Calculations with r2SCAN in VASP 6.6.1 give the outward shift of the neighbours, maximum shift of a host atom and density of states near the Fermi level of the 13 germanium vacancies listed in the table below.

| crystal | crystal structure | defect | mean outward shift of neighbours (Å) | max. shift of a host atom (Å) | DOS within 0.4 eV of the Fermi level (states/eV per atom) |
|---|---|---|---|---|---|
| Ge7C | P-43m | Ge vacancy (next to 1 C), cell of 31 atoms | 0.38 | 0.38 | 0.229 |
| LiPd2Ge | Heusler | Ge vacancy, cell of 31 atoms | 0.03 | 0.05 | 0.438 |
| Ca2Pd3Ge | R-3m | Ge vacancy, cell of 23 atoms | 0.02 | 0.08 | 0.361 |
| Li2CdGe | Heusler | Ge vacancy, cell of 31 atoms | 0.00 | 0.08 | 0.276 |
| Ti4AlGeC2 | P-6m2 | Ge vacancy, cell of 31 atoms | 0.00 | 0.08 | 0.465 |
| Ti2GeC | P6_3/mmc | Ge vacancy, cell of 31 atoms | -0.01 | 0.07 | 0.459 |
| TaGe2 | P6_222 | Ge vacancy, cell of 26 atoms | -0.05 | 0.23 | 0.304 |
| Ti4Si3Ge | Fmmm | Ge vacancy, cell of 31 atoms | -0.05 | 0.09 | 0.641 |
| Ge | diamond | Ge vacancy, cell of 31 atoms | -0.25 | 0.25 | 0.199 |
| Ge5Sn | P3m1 | Ge vacancy (site 5 of 5), cell of 23 atoms | -0.27 | 0.29 | 0.206 |
| Si2GeC | Cmm2 | Ge vacancy (site 2 of 2), cell of 31 atoms | -0.49 | 1.62 | 0.129 |
| Ge9Sn | R3m | Ge vacancy (site 2 of 9), cell of 29 atoms | -0.53 | 2.14 | 0.200 |
| Si2Ge5Sn | P3m1 | Ge vacancy (next to 4 Si), cell of 31 atoms | -0.61 | 2.13 | 0.171 |

Crystals with a larger maximum shift of a host atom tend to have a smaller outward shift of the neighbours, though the rule is not without exceptions. Exceptions exist, and the Ge vacancy in Ge7C and the Ge vacancy in Ti2GeC provide one. Although the Ge vacancy in Ge7C has the larger maximum shift of a host atom of the two, 0.38 Å against 0.07 Å, its outward shift of the neighbours of 0.38 Å is larger than that of the Ge vacancy in Ti2GeC, -0.01 Å. The outward shift of the neighbours spans a range from -0.61 Å for the Ge vacancy in Si2Ge5Sn up to 0.38 Å for the Ge vacancy in Ge7C. Taking the 3 crystals that contain tin on their own, we find a mean outward shift of the neighbours of -0.47 Å. For the remaining crystals the mean is -0.04 Å.